## Calculated mean nearest-neighbour distance, density, maximum atomic spin moment and band gap of crystals that contain oxygen

The data set covers 10 crystals that contain oxygen. For each of them the table gives the mean nearest-neighbour distance, density, maximum atomic spin moment and band gap, calculated with PBEsol in SIESTA.

| crystal | structure | mean nearest-neighbour distance (Å) | density (g/cm³) | max. spin moment of an atom (μB) | band gap (eV) |
|---|---|---|---|---|---|
| MoSO | half-Heusler | 2.3664 | 5.9 | 1.72 | 0.000 |
| TiRuGe2O8 | Imm2 | 1.9230 | 5.8 | 1.06 | 0.000 |
| Sr2VMnO6 | P4/mmm | 2.0422 | 5.7 | 2.72 | 0.000 |
| SrNiO2 | Cmcm | 2.0233 | 5.4 | 0.41 | 0.000 |
| ZrMnO3 | R3c | 2.0559 | 5.4 | 4.43 | 1.351 |
| MnAs2O6 | P-31m | 1.9125 | 5.2 | 4.54 | 0.200 |
| MgNi2O4 | spinel | 1.9489 | 4.9 | 0.77 | 0.000 |
| BaNi4O8 | R-3m | 1.9542 | 4.8 | 0.76 | 0.000 |
| V2FeCuO7 | C2 | 1.7684 | 4.3 | 3.78 | 0.000 |
| VBO3 | R-3c | 1.5143 | 4.2 | 1.90 | 0.000 |

I find the highest density for MoSO (5.9 g/cm³) and the lowest density for VBO3 (4.2 g/cm³). Crystals with a larger mean nearest-neighbour distance mostly have a higher density as well.

Compare SrNiO2 with TiRuGe2O8. With 2.0233 Å against 1.9230 Å, SrNiO2 has a larger mean nearest-neighbour distance, yet its density of 5.4 g/cm³ is lower than the 5.8 g/cm³ of TiRuGe2O8. I split the table into the 3 crystals that contain vanadium and the others. The mean density is 4.7 g/cm³ for the first group and 5.3 g/cm³ for the second.

I used PBEsol for the band gaps, which usually come out smaller than measured values.